I ran PBE calculations in VASP for 15 films with (111) faces, and the table gives the resulting mean nearest-neighbour distance and work function.

```
crystal         crystal structure                     film  mean nearest-neighbour distance (Å)  work function (eV)
Fe(111)                       bcc                    8.2 Å                               2.3851                 3.8
Co(111)                       fcc                   10.1 Å                               2.4470                 5.0
FeNi3(111)                      –  10 Å, Ni at the surface                               2.4671                 5.0
Nb2Co3Ir3(111)                  –   9 Å, Co at the surface                               2.5534                 4.5
Cu3Ir2(111)                     –  10 Å, Ir at the surface                               2.5587                 5.8
Al3Ni(111)             Cu3Au type                   11.1 Å                               2.6085                 4.1
Cu3Pt(111)             Cu3Au type                   10.8 Å                               2.6121                 5.0
Ru(111)                       fcc                   13.2 Å                               2.6389                 5.0
Au(111)                         –   9 Å, Au at the surface                               2.7653                 5.0
PdPt3(111)             Cu3Au type                   11.4 Å                               2.7830                 5.6
Pd(111)                       fcc                    4.5 Å                               2.7873                 5.3
Au3Pd(111)             Cu3Au type                    4.7 Å                               2.8431                 5.5
AuBi2(111)               fluorite                   16.4 Å                               3.0598                 4.1
Tl(111)                       bcc                   12.6 Å                               3.3785                 3.6
Sr6CaLa(111)                    –  14 Å, La at the surface                               4.0048                 2.8
```

At the upper end of the work function values is Cu3Ir2(111) with 5.8 eV. At the lower end is Sr6CaLa(111) with 2.8 eV. The work function does not follow the mean nearest-neighbour distance in any recognisable pattern here. For the 3 crystals that contain palladium, the work function averages 5.5 eV. The remaining crystals average 4.5 eV. Cu3Ir2(111) and Al3Ni(111) are practically equal in mean nearest-neighbour distance (2.5587 Å, 2.6085 Å) yet differ clearly in work function (5.8 eV, 4.1 eV).